**Table of maximum gap near the Fermi level and substitution energy for gold-doped crystals**

The table lists maximum gap near the Fermi level and substitution energy for 13 gold-doped crystals. All values were calculated with r2SCAN in VASP.

```
crystal    crystal structure                      defect  max. gap near the Fermi level (eV)  substitution energy (eV)
ZnS                      R3m  Au-doped, cell of 30 atoms                                2.14                     3.064
Si3N4                   P31c  Au-doped, cell of 28 atoms                                2.12                    10.311
Rb2MnS2                 Ibam  Au-doped, cell of 30 atoms                                1.86                     2.212
ZnTe                wurtzite  Au-doped, cell of 36 atoms                                1.58                     1.618
BiFeO3                   R3c  Au-doped, cell of 40 atoms                                1.20                     5.178
Zn2CdTe3                P3m1  Au-doped, cell of 24 atoms                                1.08                     1.513
MgIn4HgS8              F-43m  Au-doped, cell of 56 atoms                                1.05                     1.381
CdGeP2                 I-42d  Au-doped, cell of 32 atoms                                0.99                     0.974
TiO2                I4_1/amd  Au-doped, cell of 30 atoms                                0.91                    11.902
SrTiO3                I4/mcm  Au-doped, cell of 40 atoms                                0.78                    11.566
Ca2SnO4                 Pbam  Au-doped, cell of 28 atoms                                0.69                     5.854
MgZnGeO4                Imma  Au-doped, cell of 28 atoms                                0.58                     5.334
GaCuSe2                I-42d  Au-doped, cell of 40 atoms                                0.47                     0.852
```

The maximum gap near the Fermi level and the substitution energy show no clear relation here. The maximum gap near the Fermi level ranges from 0.47 eV for Au-doped GaCuSe2 to 2.14 eV for Au-doped ZnS. Au-doped ZnS and Au-doped Si3N4 have nearly the same maximum gap near the Fermi level, 2.14 eV and 2.12 eV. Their substitution energy differs clearly, 3.064 eV against 10.311 eV. Of these crystals, 3 contain sulfur. Their mean maximum gap near the Fermi level is 1.68 eV, against 1.04 eV for the others.

Each defect is neutral. Its energy assumes atoms are exchanged with the pure elements.